Values of band gaps for 10 crystals that contain bromine. They were calculated in FLEUR MaX-R8.1 with LDA. Geometries were not relaxed here. They were taken from a relaxation with r2SCAN+rVV10. Mean atomic mass does not depend on the calculations. The formula fixes it.

| crystal | structure | band gap (eV) | mean atomic mass (u) |
|---|---|---|---|
| PbBr2 | P3m1 | 2.282 | 122.3 |
| SnSbBr | P3m1 | 0.000 | 106.8 |
| CrBr3 | R-3 | 1.128 | 72.9 |
| SnAsBr | P3m1 | 0.201 | 91.2 |
| PbBr2 | Cmce | 2.250 | 122.3 |
| SrSnBr4 | P4/nmm | 2.323 | 87.7 |
| NiBr2 | R-3m | 0.194 | 72.8 |
| SnPBr | P3m1 | 0.508 | 76.5 |
| SnBiBr | P3m1 | 0.000 | 135.9 |
| ScPbPBr2 | P-6m2 | 1.009 | 88.6 |

In this table, mean atomic mass and band gap show no clear relation. SrSnBr4 and ScPbPBr2 have nearly the same mean atomic mass, 87.7 u and 88.6 u. Their band gap differs clearly: 2.323 eV for SrSnBr4, 1.009 eV for ScPbPBr2.